**Calculated band gap on the k-point mesh, net spin moment per atom and volume per atom for crystals that contain chromium**

Calculated data: band gap on the k-point mesh, net spin moment per atom and volume per atom of 8 crystals that contain chromium. Method: PBE+U. Program: VASP 6.6.1. Gaps under 0.1 eV are given as zero.

```
crystal	gap on the k-point mesh (eV)	net moment per atom (μB)	volume per atom (Å³)
CsRbCrF6 (Cmcm)	1.94	0.2	18.5
CrTl2I6O18 (R-3)	0.74	0.1	16.8
LiCrAg2O3 (P4_2/mnm)	0.37	0.0	13.8
BaSr2Cr2O7 (I4/mmm)	0.00	0.3	13.1
LaCrSeO6 (P-31c)	2.10	0.3	12.9
CaCr2Ni2O8 (P1)	0.61	0.5	12.1
Y2MnCrO6 (P2_1/c)	1.18	0.7	11.5
Ca2MgCr2O7 (Cmc2_1)	1.05	0.3	11.2
```

A larger net spin moment per atom mostly goes with a smaller volume per atom in this table. Compare CsRbCrF6 with LiCrAg2O3. CsRbCrF6 has the larger net spin moment per atom (0.2 μB against 0.0 μB), but its volume per atom is larger (18.5 Å³ against 13.8 Å³). CaCr2Ni2O8 against Ca2MgCr2O7 is likewise an exception. Net spin moment per atom: 0.5 μB for CaCr2Ni2O8, 0.3 μB for Ca2MgCr2O7. Volume per atom: 12.1 Å³ for CaCr2Ni2O8, 11.2 Å³ for Ca2MgCr2O7. So CaCr2Ni2O8 has the larger net spin moment per atom but the larger volume per atom. For net spin moment per atom, the top value is 0.7 μB, for Y2MnCrO6. The bottom value is 0.0 μB, for LiCrAg2O3.